# Results for the mean nearest-neighbour distance and density of crystals of space group Amm2 that contain germanium

Calculations with PET-OMat-S in UPET 0.3.1 gave the mean nearest-neighbour distance and density for 13 crystals of space group Amm2 that contain germanium, which are tabulated below. Values of the mean atomic mass were taken from the formula of each crystal rather than from the calculations.

\begin{tabular}{lrrr}
\hline
crystal & mean nearest-neighbour distance (Å) & density (g/cm³) & mean atomic mass (u) \\
\hline
Pd2Pt4Ge3 & 2.53 & 14.14 & 134.56 \\
Pd3Pt3Si2Ge & 2.47 & 12.63 & 114.81 \\
Hf3CoPd2Ge3 & 2.56 & 11.46 & 113.90 \\
CoPd5Ge3 & 2.46 & 10.03 & 89.88 \\
Ge3Sn4C & 2.46 & 5.56 & 88.09 \\
SiGe6Pb & 2.52 & 5.43 & 83.88 \\
CoRu5Si2Ge & 2.36 & 9.51 & 77.01 \\
Si2Ge3Sn2C & 2.27 & 4.92 & 65.44 \\
Si5Ge2Sn & 2.42 & 3.67 & 50.55 \\
GeSnO3 & 1.99 & 5.71 & 47.87 \\
VGe2SbO6 & 1.88 & 4.05 & 41.40 \\
Si7Ge & 2.37 & 2.69 & 33.65 \\
MgGeO2 & 2.00 & 4.43 & 32.23 \\
\hline
\end{tabular}

The mean nearest-neighbour distance ranged from 1.88 Å for VGe2SbO6 to 2.56 Å for Hf3CoPd2Ge3. Crystals with a larger mean nearest-neighbour distance mostly showed a higher mean atomic mass as well. Against this tendency, the mean nearest-neighbour distance of SiGe6Pb (2.52 Å) exceeded that of CoPd5Ge3 (2.46 Å), while the mean atomic mass of SiGe6Pb, at 83.88 u, was lower than that of CoPd5Ge3, at 89.88 u.